## Formation energy and lattice parameter a of crystals with the half-Heusler structure that contain silicon

Listed below are 6 crystals with the half-Heusler structure that contain silicon with their formation energy and lattice parameter a, all calculated in MACE 0.3.16 with MACE-MPA-0.

```
crystal  formation energy (eV/atom)   a (Å)
RuMoSi                      -0.2028  5.8375
NiIrSi                       0.0461  5.5598
AuSiAs                       0.2511  6.2312
ZrRuSi                      -0.4085  6.0465
PdSiAs                      -0.1165  5.9851
RuWSi                       -0.1214  5.8531
```

The formation energy does not follow the lattice parameter a in any clear way here. For the 3 crystals that contain ruthenium, the mean formation energy comes to -0.2442 eV/atom. For the others it comes to 0.0602 eV/atom.